For each of 15 crystals that contain antimony, the transverse speed of sound and formation energy were calculated with MACE-MPA-0 using MACE and are given in the table below.

```
crystal        structure  transverse speed of sound (km/s)  formation energy (eV/atom)
LaCd2SbO6            R-3                             2.913                      -1.970
In6Sb3As2P            Cm                             1.594                      -0.012
Al2Ga2SbN3            Pm                             2.683                      -0.563
Fe2SbAsS2             Pc                             3.665                      -0.379
Al2Ga2GeSb2Te         C2                             2.266                      -0.162
Al3InSb4            Pmm2                             2.228                      -0.150
Ga3In2Sb5           Imm2                             2.025                      -0.137
Al2Ni12BiSb         Fmm2                             2.476                      -0.191
Al4In2Sb3As3          Cm                             2.310                      -0.242
In5SbP4              I-4                             2.289                      -0.197
In8Sb3As3P2         P3m1                             1.938                      -0.167
TaSbO5                Cc                             3.279                      -2.228
InCoNi2Sb           P3m1                             2.426                      -0.034
Ni4Bi3Sb           P-3m1                             2.083                      -0.092
AlIn5SbAs5            Pm                             2.020                      -0.242
```

The transverse speed of sound and the formation energy tend to move in opposite directions. Where the transverse speed of sound is higher, the formation energy is mostly lower. InCoNi2Sb departs from the tendency relative to AlIn5SbAs5: a higher transverse speed of sound (2.426 km/s against 2.020 km/s) with a higher formation energy (-0.034 eV/atom against -0.242 eV/atom). For the 8 crystals that contain indium, the mean formation energy is -0.148 eV/atom, compared with -0.798 eV/atom for the others. Of all entries, In6Sb3As2P has the highest formation energy (-0.012 eV/atom). The lowest belongs to TaSbO5 (-2.228 eV/atom).